The values of minimum direct gaps shown here for 7 crystals that contain oxygen come from r2SCAN calculations carried out in the unnamed plane-wave code. The geometries used here come from an earlier relaxation with PBE. The mean atomic mass is not a calculated result. It follows directly from the chemical formula.

| crystal | mean atomic mass (u) | minimum direct gap (eV) |
|---|---|---|
| WMoO6 (Cmmm) | 46.97 | 0.51 |
| WSnO5 (Pmm2) | 54.65 | 2.03 |
| AgNbO3 (C2/c) | 49.75 | 2.69 |
| HfSnO4 (C2/m) | 60.20 | 3.41 |
| AlBiO3 (R3m) | 56.79 | 3.49 |
| SrLa4PbO8 (Amm2) | 69.89 | 3.67 |
| Ba2SrHf3O9 (P4/mmm) | 69.45 | 4.38 |

Ba2SrHf3O9 has the largest minimum direct gap in the table, at 4.38 eV, while WMoO6 has the smallest minimum direct gap, at 0.51 eV. The minimum direct gap and the mean atomic mass go roughly together in this table, in that a larger minimum direct gap usually comes with a higher mean atomic mass. One exception is AgNbO3 against WSnO5: AgNbO3 has the larger minimum direct gap (2.69 eV against 2.03 eV), yet its mean atomic mass is lower, at 49.75 u compared with 54.65 u.